The table holds calculated band gaps of 11 crystals of three elements. Method: PBE+D4. Program: CP2K. The crystal structures were relaxed beforehand with PBE, a different method. The column for mean atomic mass is not a result of the calculations. It is taken from the formula.

```
crystal           mean atomic mass (u)  band gap (eV)
In2SbAs (Pmn2_1)                106.58          0.000
AgAsO3 (C2/c)                    46.16          0.801
InCu7O4 (C2/m)                   51.97          0.466
NaLiS2 (P3m1)                    23.51          0.959
In2AsP (R3m)                     83.88          0.000
Rb3AuO2 (R-3c)                   80.90          1.912
Al5As3P2 (R3m)                   42.16          1.498
InCuSe2 (I-42d)                  84.08          0.000
AuAsO3 (C2/c)                    63.98          1.241
NaLi7O4 (P-43m)                  11.30          4.385
Cu7AuO4 (C2/m)                   58.82          0.281
```

For the 4 crystals that contain indium, the band gap averages 0.117 eV. For the remaining crystals it averages 1.582 eV. Sorted by band gap, the crystals show a mostly falling mean atomic mass. A crystal with a larger band gap usually has a lower mean atomic mass. Rb3AuO2 and AgAsO3 break the trend. The band gap is larger for Rb3AuO2 (1.912 eV) than for AgAsO3 (0.801 eV). The mean atomic mass is higher for Rb3AuO2 (80.90 u) than for AgAsO3 (46.16 u). AuAsO3 and InCu7O4 likewise do not follow the tendency. For AuAsO3, the band gap is 1.241 eV. For InCu7O4, it is 0.466 eV. The mean atomic mass is 63.98 u for AuAsO3 and 51.97 u for InCu7O4. So AuAsO3 has the larger band gap, but its mean atomic mass is higher.